Maximum zone-centre phonon frequency without LO shift, c-axis thermal expansion coefficient at 300 K, elastic constant C12 and elastic constant C44 for crystals of space group R-3m

Calculated values of maximum zone-centre phonon frequency without LO shift, c-axis thermal expansion coefficient at 300 K, elastic constant C12 and elastic constant C44 follow for 8 crystals of space group R-3m. Method: PET-OMAD-S. Program: UPET.

```
crystal  max. phonon at Γ, no LO shift (cm⁻¹)  c-axis thermal expansion coefficient at 300 K (×10⁻⁶/K)  C12 (GPa)  C44 (GPa)
ZrTiN2                                 536.06                                                        7     134.98      177.5
Li3In2                                 356.73                                                       28      18.49       19.6
LuTlS2                                 232.90                                                       11      36.47       28.3
NaInS2                                 278.48                                                       26      35.15       26.8
LuTlTe2                                125.35                                                       10      17.93       28.3
CaSi2                                  414.27                                                       16      40.71       44.6
KYO2                                   464.27                                                       29      54.31       33.4
CaGe2                                  224.10                                                       18      27.48       40.8
```

A higher elastic constant C12 tends to go with a higher elastic constant C44, though not in every case. Not every pair follows the tendency. LuTlS2 has a higher elastic constant C12 than CaGe2 (36.47 GPa and 27.48 GPa), but its elastic constant C44 is lower (28.3 GPa and 40.8 GPa). At the top of the range in elastic constant C44 stands ZrTiN2, with 177.5 GPa. At the bottom stands Li3In2, with 19.6 GPa.